This table holds the elastic constant C44, Debye temperature, longitudinal speed of sound and formation energy of 15 crystals that contain bismuth, calculated with MACE-MPA-0 in MACE.

\begin{tabular}{lrrrrr}
\hline
crystal & structure & C44 (GPa) & elastic Debye temperature (K) & longitudinal speed of sound (km/s) & formation energy (eV/atom) \\
\hline
Be2GeSnBi4 & I-4 & 14.58 & 141.9 & 2.8 & 0.23 \\
InBiSbAs & R3m & 26.62 & 137.2 & 2.8 & 0.06 \\
MnPtBi & P4\_2/mmc & 17.72 & 175.4 & 3.2 & -0.06 \\
AuPdSnBi & P3m1 & 23.22 & 150.5 & 3.0 & -0.28 \\
Li2BiSbS4 & P4/mmm & 25.53 & 319.4 & 4.7 & -0.65 \\
RbBiSe2 & R-3m & 18.61 & 180.4 & 3.1 & -0.80 \\
Ba2SrBiP & P4/mmm & 10.14 & 159.4 & 3.1 & -0.91 \\
KBiO2 & R-3m & 26.96 & 292.0 & 4.2 & -1.47 \\
AlRuBi2O6 & P4/mmm & 32.29 & 346.4 & 5.3 & -1.51 \\
LiSn2BiO6 & P4/mmm & 51.39 & 439.9 & 5.9 & -1.53 \\
KSn2BiO6 & Fm-3m & 74.48 & 473.2 & 6.2 & -1.53 \\
TaSn2BiO6 & R-3 & 47.18 & 215.7 & 3.6 & -1.88 \\
YBiTeO2 & I4mm & 16.19 & 248.2 & 4.0 & -2.03 \\
Ba3Bi2O6 & I4/mmm & 24.39 & 271.4 & 4.0 & -2.14 \\
LaSc2BiO6 & P-3m1 & 68.39 & 406.9 & 5.9 & -3.05 \\
\hline
\end{tabular}

As a rule in this table, a higher elastic constant C44 goes together with a higher Debye temperature. I note InBiSbAs against YBiTeO2 as an exception: the elastic constant C44 is 26.62 GPa vs. 16.19 GPa, so the elastic constant C44 of InBiSbAs is higher, while its Debye temperature, 137.2 K, is lower than the 248.2 K I get for YBiTeO2. Calculations of this kind leave open whether all these crystals can be made. Some of them exist only on paper.